## Effective hole mass and minimum direct gap computed for a set of crystals that contain mercury

For this entry we calculated the effective hole mass and minimum direct gap of 6 crystals that contain mercury, using PBEsol+D3(BJ) as implemented in GPAW 26.7.0. Before these calculations, all structures had been relaxed with PBE+D3(BJ). The mean atomic mass is not a calculated result. It follows directly from the formula.

| crystal | structure | hole mass (mₑ) | minimum direct gap (eV) | mean atomic mass (u) |
|---|---|---|---|---|
| Cd2HgCl6 | C2/m | 1.5 | 2.7 | 71 |
| HgO | Pnma | 1.2 | 1.4 | 108 |
| CdHg3Cl8 | P-42m | 0.9 | 1.7 | 83 |
| CdHg3Br8 | P-42m | 0.7 | 1.4 | 113 |
| MgHgI4 | P2_1/m | 0.7 | 1.6 | 122 |
| CdHg3I8 | P-42m | 0.5 | 1.2 | 144 |

The largest minimum direct gap belongs to Cd2HgCl6, with 2.7 eV, and the smallest minimum direct gap to CdHg3I8, with 1.2 eV. Crystals with a larger minimum direct gap tend to have a lower mean atomic mass, though this is a tendency and not a strict rule. Take MgHgI4 (minimum direct gap 1.6 eV, mean atomic mass 122 u) and HgO (minimum direct gap 1.4 eV, mean atomic mass 108 u). The first has the larger minimum direct gap, but its mean atomic mass is higher, which goes against the trend. For CdHg3Cl8 1.7 eV, CdHg3Br8 1.4 eV, CdHg3I8 1.2 eV, where one element steps down its group, the minimum direct gap drops steadily from one member to the next.